**Maximum gap near the Fermi level, outward shift of the neighbours and maximum shift of a host atom of point defects in crystals that contain selenium**

This table covers 18 point defects in crystals that contain selenium. For each one it gives the maximum gap near the Fermi level, outward shift of the neighbours and maximum shift of a host atom. We calculated these with PBEsol, using VASP 6.6.1.

```
crystal      crystal structure                                                                         defect  max. gap near the Fermi level (eV)  mean outward shift of neighbours (Å)  max. shift of a host atom (Å)
CdPb3Te2Se2               R-3m                                            Pb-on-Cd antisite, cell of 32 atoms                                 0.2                                   0.1                          0.125
ScBiTe2Se                    –                    Te vacancy (next to 1 Bi and 2 Sc), sheet, cell of 19 atoms                                 0.2                                   0.0                          0.450
GeSnTeSe                   R3m                                            Ge-on-Te antisite, cell of 28 atoms                                 0.3                                  −0.3                          0.288
ZnCd3Te3Se                 R3m                                            Cd-on-Zn antisite, cell of 32 atoms                                 0.4                                   0.1                          0.162
Sb2TeSeS                     –                              Te vacancy (6-fold site), sheet, cell of 19 atoms                                 0.4                                  −0.2                          0.526
Zn3Cd3Se5S                P3m1                               S-on-Se antisite (site 2 of 5), cell of 36 atoms                                 0.6                                  −0.1                          0.096
ZrSe2                   P2_1/c                                     Se vacancy (4-fold site), cell of 23 atoms                                 0.6                                   0.2                          0.301
Zn2TeSe                    R3m  Te-on-Se antisite, +0.5% biaxial strain in the (0001) plane, cell of 28 atoms                                 0.7                                   0.1                          0.149
Zn6Te5Se                  P3m1                                     Te vacancy (site 4 of 5), cell of 35 atoms                                 0.7                                  −0.4                          0.834
Bi3SbTe4SeS                  –             Sb-on-Bi antisite (next to 1 Se and 5 Te), sheet, cell of 20 atoms                                 0.8                                  −0.1                          0.079
Cd2SeS                    P3m1                                      S vacancy (site 1 of 2), cell of 31 atoms                                 1.1                                  −0.3                          0.762
Bi2SeO2                 I4/mmm                                                   Bi vacancy, cell of 24 atoms                                 1.2                                   0.1                          0.151
Mg4TeSe3                    Cm                              Se-on-Mg antisite (site 2 of 4), cell of 32 atoms                                 1.2                                   0.1                          0.262
Sr3Te2Se                 P-6m2                                                   Se vacancy, cell of 23 atoms                                 1.3                                   0.0                          0.044
ZnCdSe2                  P-4m2                                                   Se vacancy, cell of 31 atoms                                 1.3                                  −0.1                          0.733
Mg3CdTe3Se                Pmm2                                    Mg vacancy (next to 4 Te), cell of 31 atoms                                 1.4                                  −0.3                          0.359
Mg4Se3S                     Pm                                                    S vacancy, cell of 31 atoms                                 1.9                                  −0.2                          0.325
Mg2SeS                      Cm                               Se-on-S antisite (site 1 of 3), cell of 36 atoms                                 2.8                                   0.1                          0.112
```

Taking only the 4 crystals that contain magnesium, the mean maximum gap near the Fermi level is 1.8 eV. Taking all the others, it is 0.7 eV. Looking at the maximum gap near the Fermi level and the outward shift of the neighbours together, we find no clear relation between them.